# Crystals of space group P-43m: lattice parameter a and maximum zone-centre phonon frequency without LO shift

The following values are calculated, not measured: lattice parameter a and maximum zone-centre phonon frequency without LO shift for 11 crystals of space group P-43m, obtained with WC in SIESTA 5.4.2. Note that the mean atomic mass column comes from the chemical formula, not from the calculations.

| crystal | mean atomic mass (u) | a (Å) | max. phonon at Γ, no LO shift (cm⁻¹) |
|---|---|---|---|
| Si4GeC3 | 28 | 4.6818 | 663.3 |
| VCu3S4 | 46 | 5.3329 | 447.3 |
| Nb4GeC3 | 60 | 5.0565 | 655.5 |
| AlIn3P4 | 62 | 5.8050 | 397.6 |
| VCu3Se4 | 70 | 5.5144 | 342.5 |
| VCu3Te4 | 94 | 5.7873 | 289.4 |
| Ta4GeC3 | 104 | 5.0387 | 698.3 |
| AlIn3Sb4 | 107 | 6.4566 | 294.4 |
| Zn3PbTe4 | 114 | 6.3528 | 183.3 |
| Si3Bi4 | 131 | 6.0138 | 327.5 |
| Hg3PbTe4 | 165 | 6.6419 | 141.7 |

Hg3PbTe4 shows the lowest maximum zone-centre phonon frequency without LO shift (141.7 cm⁻¹), and Ta4GeC3 the highest (698.3 cm⁻¹). Crystals with a higher maximum zone-centre phonon frequency without LO shift tend to have a smaller lattice parameter a, although the trend is not strict. An exception is Si3Bi4: its maximum zone-centre phonon frequency without LO shift (327.5 cm⁻¹) is higher than that of VCu3Te4 (289.4 cm⁻¹), yet its lattice parameter a (6.0138 Å) is larger than that of VCu3Te4 (5.7873 Å).